For 8 crystals that contain oxygen I ran PBE calculations in VASP 6.6.1. The table shows the resulting volume per atom and density. The average atomic mass is fixed by the formula, so it doesn't depend on the calculations.

```
crystal	structure	volume per atom (Å³)	density (g/cm³)	mean atomic mass (u)
CaC4O4	I4_1/amd	14.0	2.0	17
Si2O	Imma	18.9	2.1	24
Al4O	P4/mmm	16.9	2.4	25
Mg3S2O	Ama2	16.1	2.6	26
Na3Ti2O	P6/mmm	37.0	1.4	30
Ta2PbO3	P-3m1	14.7	11.6	103
LaTaO	P4/nmm	18.6	10.0	112
SnBi2O	Cmmm	23.4	9.8	138
```

In general, the density and the mean atomic mass go up together here. Where the density is higher, the mean atomic mass tends to be higher too. One case that doesn't fit is Si2O compared with Na3Ti2O. The density of Si2O is 2.1 g/cm³ and that of Na3Ti2O is 1.4 g/cm³, but the mean atomic mass of Si2O (24 u) is lower than the 30 u of Na3Ti2O. The density of Na3Ti2O is lower than that of Si2O despite its heavier atoms, simply because the volume per atom of Na3Ti2O is 37.0 Å³, against 18.9 Å³ for Si2O. The density ranges from 1.4 g/cm³ for Na3Ti2O up to 11.6 g/cm³ for Ta2PbO3.